For 9 films with (001) faces that contain arsenic, the mean nearest-neighbour distance, surface energy and work function were calculated in GPAW 26.7.0 at the PBEsol level and are listed below.

| crystal | crystal structure | film | mean nearest-neighbour distance (Å) | surface energy (J/m²) | work function (eV) |
|---|---|---|---|---|---|
| CuAsS(001) | Pnma | 8.1 Å | 2.2057 | 1.08 | 4.91 |
| CoAs2(001) | P2_1/c | 8.0 Å | 2.2602 | 1.17 | 4.97 |
| RhAs2(001) | P2_1/c | 5.6 Å | 2.3617 | 1.14 | 4.77 |
| MnAs(001) | Pnma | 8.9 Å | 2.3639 | 1.65 | 4.72 |
| PtAs2(001) | C2/m | 16.6 Å | 2.5064 | 0.84 | 4.70 |
| TaGaAs(001) | C2 | 11.3 Å | 2.5740 | 1.76 | 4.18 |
| AlAs(001) | rock salt | 7.9 Å | 2.5768 | 0.62 | 4.85 |
| ZrAs2(001) | Pnma | 13.5 Å | 2.6545 | 1.48 | 4.28 |
| BaPtAs(001) | P2_13 | 13.4 Å | 2.6897 | 0.79 | 3.31 |

Of all entries, CoAs2(001) has the largest work function at 4.97 eV, while BaPtAs(001) has the smallest at 3.31 eV. Crystals with a larger work function mostly have a smaller mean nearest-neighbour distance, though not in every case. One exception: AlAs(001) has the larger work function (4.85 eV against 4.72 eV for MnAs(001)), yet its mean nearest-neighbour distance (2.5768 Å) is larger than that of MnAs(001) (2.3639 Å).